# Calculated minimum direct gap, effective electron mass and mean nearest-neighbour distance for crystals that contain silicon

Listed below are 7 crystals that contain silicon together with their minimum direct gap, effective electron mass and mean nearest-neighbour distance. All values were obtained from PBEsol calculations performed in VASP 6.6.1.

```
crystal           minimum direct gap (eV)  electron mass (mₑ)  mean nearest-neighbour distance (Å)
SiC3O8 (C2)                         6.657               1.775                               1.3937
TiSiGeO6 (P2)                       4.333               2.840                               1.6819
LaYSiGeO7 (P1)                      4.328               0.493                               1.7965
ZrSi2GeO8 (Cm)                      4.255               0.544                               1.8113
SiGe3Sn2N8 (Pm)                     1.403               0.230                               1.8374
Li2CdSiO4 (C2/m)                    2.708               0.437                               1.9017
Y6ZnSiN8 (Pm)                       1.247               0.379                               2.1120
```

Values of the mean nearest-neighbour distance lie between 1.3937 Å, for SiC3O8, and 2.1120 Å, for Y6ZnSiN8. A larger minimum direct gap goes, for most of the crystals, with a smaller mean nearest-neighbour distance. The tendency does not hold for Li2CdSiO4 and SiGe3Sn2N8. Although the minimum direct gap of Li2CdSiO4 is larger (2.708 eV compared with 1.403 eV), its mean nearest-neighbour distance, 1.9017 Å, is larger than that of SiGe3Sn2N8, 1.8374 Å. Not every crystal listed here has necessarily been made, and calculations of this kind cannot establish whether it can be. Some are known only on paper.